### Calculated formation energy, mean nearest-neighbour distance and density for a set of crystals that contain gold

We report the formation energy, mean nearest-neighbour distance and density of 10 crystals that contain gold. All values were obtained from PBEsol calculations performed with GPAW.

| crystal | formation energy (eV/atom) | mean nearest-neighbour distance (Å) | density (g/cm³) |
|---|---|---|---|
| CsKAgAuCl6 (P4_2/mmc) | −1.10 | 2.7227 | 4.43 |
| Ga3Au2Pt (C2) | −0.30 | 2.5721 | 12.59 |
| InAu2Sn2Sb (P-4m2) | −0.13 | 2.8767 | 9.74 |
| Ga2AgAuS4 (P222_1) | −0.45 | 2.3513 | 5.61 |
| In2Ag9Au (Cmmm) | −0.06 | 2.8708 | 11.12 |
| AuSb3 (P4/mmm) | 0.08 | 2.7678 | 8.88 |
| InCuAu2Sn4 (P2/m) | −0.10 | 2.7291 | 9.46 |
| InAu4P (F-43m) | 0.23 | 2.8873 | 13.45 |
| InAu (R-3m) | −0.16 | 2.8239 | 12.01 |
| Ga4In2Au3 (P-3m1) | −0.26 | 2.6560 | 9.96 |

In general, the mean nearest-neighbour distance is larger where the formation energy is higher, although the relation is not strict. One departure from the trend concerns AuSb3 and InAu2Sn2Sb: the formation energy of AuSb3 is higher (0.08 eV/atom versus −0.13 eV/atom), yet its mean nearest-neighbour distance (2.7678 Å) is smaller than that of InAu2Sn2Sb (2.8767 Å). The largest mean nearest-neighbour distance in the table, 2.8873 Å, belongs to InAu4P, and the smallest, 2.3513 Å, to Ga2AgAuS4.